With PBE in VASP 6.6.1, we calculate the work function, density of states near the Fermi level and mean nearest-neighbour distance of 9 films with (010) faces that contain silicon and list them below.

| crystal | crystal structure | film | work function (eV) | DOS within 0.2 eV of the Fermi level (states/eV per atom) | mean nearest-neighbour distance (Å) |
|---|---|---|---|---|---|
| Ce2Al2SiGe(010) | Imm2 | 4.2 Å | 3.2 | 2.3 | 2.6507 |
| ZrTiSi2(010) | – | 8 Å, Zr at the surface | 3.3 | 0.6 | 2.6472 |
| ZrPtSi2(010) | Pmn2_1 | 11.6 Å | 3.6 | 0.4 | 2.5216 |
| TaNbSi2(010) | Amm2 | 4.9 Å | 4.0 | 0.7 | 2.5890 |
| W3Si5Ge(010) | Fmm2 | 20.7 Å | 4.3 | 0.4 | 2.5744 |
| Ti5Al2Si8(010) | – | 10 Å, Al at the surface | 4.4 | 0.6 | 2.5264 |
| ScNbSi4(010) | Amm2 | 7.3 Å | 4.5 | 0.6 | 2.5190 |
| Si2C(010) | C2/m | 6.5 Å | 4.6 | 0.2 | 1.7510 |
| Ni3Pd2PtSi3(010) | Amm2 | 10.6 Å | 4.7 | 0.4 | 2.3551 |

We find the largest work function for Ni3Pd2PtSi3(010), at 4.7 eV, and the smallest work function for Ce2Al2SiGe(010), at 3.2 eV. Where the work function is larger, the mean nearest-neighbour distance tends to be smaller. The tendency fails for W3Si5Ge(010) against ZrPtSi2(010): the work function of W3Si5Ge(010) is larger (4.3 eV versus 3.6 eV), and still its mean nearest-neighbour distance is larger (2.5744 Å versus 2.5216 Å).